# Properties of point defects in crystals that contain silicon: density of states near the Fermi level and maximum shift of a host atom

Calculations with PBE, performed in CP2K 2026.2, provide the density of states near the Fermi level and maximum shift of a host atom of the 8 point defects in crystals that contain silicon shown below.

| crystal | crystal structure | defect | DOS within 0.4 eV of the Fermi level (states/eV per atom) | max. shift of a host atom (Å) |
|---|---|---|---|---|
| Si4GeSn3 | R3m | Sn-on-Si antisite (site 4 of 4), cell of 32 atoms | 0.06 | 0.2 |
| Co2NiSi6 | P-3m1 | Si vacancy (next to 4 Co), cell of 35 atoms | 0.31 | 0.1 |
| NiPtSi | half-Heusler | Ni-on-Si antisite, cell of 24 atoms | 0.54 | 0.0 |
| CoNi3Si8 | Pm-3m | Co interstitial, cell of 25 atoms | 0.24 | 2.7 |
| WSiGe | I4mm | W-on-Ge antisite, cell of 27 atoms | 0.33 | 0.1 |
| FeSiAs | half-Heusler | As-on-Si antisite, cell of 24 atoms | 0.69 | 0.1 |
| Pt2Si3 | P6_3/mmc | Si-on-Pt antisite, cell of 40 atoms | 0.29 | 0.4 |
| Si3Ge2SnC2 | P3m1 | Ge vacancy (3-fold site), cell of 31 atoms | 0.18 | 0.6 |

At 0.69 states/eV per atom, the As-on-Si antisite in FeSiAs has the highest density of states near the Fermi level in the table, and the Sn-on-Si antisite in Si4GeSn3, at 0.06 states/eV per atom, has the lowest. In most cases, a crystal with a larger maximum shift of a host atom than another has the lower density of states near the Fermi level of the two. The tendency does not hold for the Co interstitial in CoNi3Si8 and the Sn-on-Si antisite in Si4GeSn3: the Co interstitial in CoNi3Si8 has the larger maximum shift of a host atom of the two, 2.7 Å against 0.2 Å, but its density of states near the Fermi level, 0.24 states/eV per atom, is higher than that of the Sn-on-Si antisite in Si4GeSn3, 0.06 states/eV per atom. For the 3 crystals that contain germanium, the mean density of states near the Fermi level comes to 0.19 states/eV per atom, whereas the other crystals average 0.41 states/eV per atom.